# Computed lattice parameter a, density and band gap of selected crystals of space group I-4m2 that contain arsenic

We report calculated lattice parameter a, density and band gap for 9 crystals of space group I-4m2 that contain arsenic. Calculations used TPSS in VASP. The mean atomic masses listed are formula-based values, not calculation results.

<table>
<tr><th>crystal</th><th>a (Å)</th><th>density (g/cm³)</th><th>band gap (eV)</th><th>mean atomic mass (u)</th></tr>
<tr><td>Ga3As2N5</td><td>3.31</td><td>5.39</td><td>0.0</td><td>42.90</td></tr>
<tr><td>AlGa2SbAs2</td><td>4.15</td><td>4.82</td><td>0.4</td><td>73.01</td></tr>
<tr><td>In3SbAs2</td><td>4.48</td><td>5.42</td><td>0.0</td><td>102.68</td></tr>
<tr><td>Al2Ga3As5</td><td>4.04</td><td>4.55</td><td>1.0</td><td>63.77</td></tr>
<tr><td>AlGa2As2P</td><td>3.98</td><td>4.30</td><td>1.4</td><td>57.87</td></tr>
<tr><td>Al2InAs3</td><td>4.13</td><td>4.35</td><td>1.1</td><td>65.59</td></tr>
<tr><td>Bi2AsSeCl</td><td>4.57</td><td>7.26</td><td>0.0</td><td>121.46</td></tr>
<tr><td>AlGa2As2N</td><td>3.77</td><td>4.88</td><td>0.0</td><td>55.05</td></tr>
<tr><td>AlGa2As3</td><td>4.04</td><td>4.65</td><td>0.9</td><td>65.20</td></tr>
</table>

A larger band gap is mostly accompanied by a lower density. Mean band gap: 0.8 eV for the 6 crystals that contain aluminium, 0.0 eV for the rest.